Calculated distance to the site's neighbours and maximum gap near the Fermi level for point defects in crystals that contain magnesium

The rows hold 18 point defects in crystals that contain magnesium. Their distance to the site's neighbours and maximum gap near the Fermi level are calculated values, obtained with PBE in VASP.

| crystal | crystal structure | defect | mean distance to neighbours (Å) | max. gap near the Fermi level (eV) |
|---|---|---|---|---|
| Sr2MgB2O6 | C2/m | 16.7% Ge | 1.78 | 2.0 |
| MgZn2O3 | Imm2 | Al-doped, cell of 30 atoms | 1.81 | 1.5 |
| MgZn4O5 | R3m | Ga-doped, cell of 30 atoms | 1.92 | 0.6 |
| MgZn3O4 | P-43m | 16.7% Cu | 2.01 | 0.4 |
| MgZnO2 | Pm | 12.5% N | 2.03 | 0.7 |
| MgO | rock salt | Fe-doped, cell of 54 atoms | 2.16 | 1.4 |
| MgZn3Cd2O6 | R3 | Y-doped, cell of 24 atoms | 2.18 | 0.7 |
| MgZnCdO3 | P3m1 | La-doped, cell of 24 atoms | 2.28 | 0.6 |
| Mg4SiGeO8 | P3m1 | Li-doped, cell of 28 atoms | 2.30 | 3.8 |
| MgCd2Te2S | Imm2 | 25% Al, +2% biaxial strain in the (100) plane | 2.50 | 0.3 |
| MgCdSe2 | P3m1 | 5.56% P | 2.52 | 1.2 |
| MgI2 | – | Cl-doped, sheet, cell of 36 atoms | 2.59 | 3.6 |
| MgCdTeS | P3m1 | 11.1% Ag, +1% biaxial strain in the (0001) plane | 2.71 | 0.8 |
| SrMg2As2 | P-3m1 | 8.33% In, −3% biaxial strain in the (0001) plane | 2.73 | 1.1 |
| MgTe2 | Pa-3 | As-doped, cell of 24 atoms | 2.74 | 1.0 |
| MgCd2S3 | I-4m2 | Sb-doped, cell of 30 atoms | 2.78 | 1.0 |
| MgZn4Se4S | R3m | I-doped, cell of 30 atoms | 2.91 | 1.2 |
| Mg2Pb4SeS5 | P3m1 | Au-doped, cell of 36 atoms | 2.93 | 0.8 |

No clear link between maximum gap near the Fermi level and distance to the site's neighbours appears here. The maximum gap near the Fermi level ranges from 0.3 eV for MgCd2Te2S with 25% Al to 3.8 eV for Li-doped Mg4SiGeO8.